Overview of elastic constant C11, elastic constant C44 and transverse speed of sound for crystals that contain oxygen

The table below gives the elastic constant C11, elastic constant C44 and transverse speed of sound of 16 crystals that contain oxygen, all calculated with PET-OMat-S+D3(BJ) in UPET.

| crystal | structure | C11 (GPa) | C44 (GPa) | transverse speed of sound (km/s) |
|---|---|---|---|---|
| LiMg6InO8 | P4/mmm | 279 | 114.21 | 4.975 |
| ScHO2 | Pa-3 | 295 | 79.11 | 4.794 |
| V2Cd2O7 | Fd-3m | 278 | 95.55 | 3.916 |
| NbAlO4 | I-4m2 | 352 | 43.30 | 3.763 |
| CdMoSiO6 | P312 | 300 | 40.86 | 3.281 |
| ZrSO | P2_13 | 204 | 54.45 | 3.238 |
| InHO2 | Pa-3 | 239 | 66.03 | 3.177 |
| LaFe2BiO6 | R3 | 258 | 65.95 | 3.022 |
| NbGaO4 | I-4m2 | 309 | 26.67 | 2.877 |
| ZnO | wurtzite | 195 | 40.66 | 2.793 |
| V2WMoO10 | P-4 | 106 | 29.19 | 2.683 |
| HfSO | P2_13 | 221 | 59.83 | 2.637 |
| BaO | rock salt | 140 | 34.60 | 2.562 |
| GaInCu2O4 | R-3m | 178 | 16.02 | 2.438 |
| LaLuO3 | P-6m2 | 140 | 22.43 | 2.333 |
| SnSO | P2_13 | 140 | 18.72 | 1.926 |

In most cases a higher elastic constant C11 goes with a higher transverse speed of sound, although there are exceptions. The trend breaks down for NbGaO4 and V2Cd2O7. Although NbGaO4 has the higher elastic constant C11 of the two (309 GPa and 278 GPa), its transverse speed of sound is lower than that of V2Cd2O7 (2.877 km/s and 3.916 km/s). Comparing NbAlO4 with LiMg6InO8 turns up another exception. The elastic constant C11 of NbAlO4 is higher at 352 GPa, against 279 GPa for LiMg6InO8, whereas its transverse speed of sound is lower, at 3.763 km/s against 4.975 km/s. NbAlO4 has the highest elastic constant C11 in the table, at 352 GPa, and V2WMoO10 the lowest, at 106 GPa. Compare ScHO2 and CdMoSiO6: nearly equal in elastic constant C11 (295 GPa, 300 GPa), yet clearly apart in transverse speed of sound (4.794 km/s, 3.281 km/s).